# Calculated net spin moments per atom for crystals that contain iron

I calculated the net spin moments per atom of 13 crystals that contain iron with LDA (VWN) in FLEUR MaX-R8.1, and the results are in the table below. Before these calculations, the structures had been relaxed with PBE. The mean atomic mass is given by the formula alone, so it is not a calculated result.

| crystal | structure | net moment per atom (μB) | mean atomic mass (u) |
|---|---|---|---|
| Fe3Co2Pd | P4/mmm | 2.0 | 65 |
| FeRuBi2O6 | R3 | 0.4 | 67 |
| MnFe2Pd9 | P4/mmm | 1.1 | 94 |
| MnFe4CoO8 | F-43m | 0.9 | 33 |
| Fe3RhN | Pm-3m | 1.6 | 57 |
| Mn2Fe3 | C2/m | 1.6 | 55 |
| MnFe2Ni9 | P4/mmm | 1.2 | 58 |
| MnFe2Pt9 | P4/mmm | 1.1 | 160 |
| FePt3 | P4/mmm | 0.0 | 160 |
| Al2Fe | P4/mmm | 0.0 | 37 |
| MnFe2Co9 | P4/mmm | 1.6 | 58 |
| YFe2B2 | I4/mmm | 0.2 | 44 |
| FeSn2 | I4/mcm | 0.0 | 98 |

The mean atomic mass does not follow the net spin moment per atom in any obvious pattern here. On average, the net spin moment per atom is 1.5 μB for the 3 crystals that contain cobalt and 0.7 μB for the remaining ones.